Computed net spin moments per atom in crystals that contain titanium

For this exercise I calculated the net spin moments per atom of 19 crystals that contain titanium with PBE, running VASP, and collected the results in the table below. The mean atomic mass in the table is not a result of the calculations. It follows from the formula alone.

| crystal | mean atomic mass (u) | net moment per atom (μB) |
|---|---|---|
| TiMnCuAs (I4_1/amd) | 60.32 | 0.000 |
| Ti6Co8Ni8Ge7 (Fm-3m) | 59.88 | 0.000 |
| BaSrTiRuO6 (F-43m) | 46.99 | 0.200 |
| TiNbAl2Co4 (R-3m) | 53.81 | 0.375 |
| Ti2Fe2Pb (P4/mbm) | 82.92 | 0.548 |
| CsTiTlAgF6 (F-43m) | 60.70 | 0.095 |
| La2TiMnO6 (P4/mmm) | 47.66 | 0.291 |
| Ti5MnSn5 (Immm) | 80.71 | 0.134 |
| TiMn6Ge6 (P6/mmm) | 62.56 | 0.939 |
| TiFeNiPt (Pmmm) | 89.37 | 0.458 |
| Y2TiMnO6 (P4/mmm) | 37.66 | 0.269 |
| TiZn2 (P6_3/mmc) | 59.54 | 0.411 |
| TiV4CN4 (P3m1) | 31.97 | 0.072 |
| Ti2NbNiIr2 (Pmma) | 105.30 | 0.000 |
| TiV4Zn3 (Ibam) | 55.97 | 0.000 |
| TiRuPb2O6 (Pmm2) | 65.93 | 0.097 |
| Ti3CrFe4S8 (P-3m1) | 42.22 | 0.765 |
| Ti2CdCo2 (P4/mbm) | 65.20 | 0.000 |
| Ti2Ta2Ni2B (I-4m2) | 83.69 | 0.000 |

Sorting the table by mean atomic mass does not bring the net spin moment per atom values into any recognizable order.

Keep in mind that these calculations say nothing about whether each crystal can actually be made. Some are known only on paper.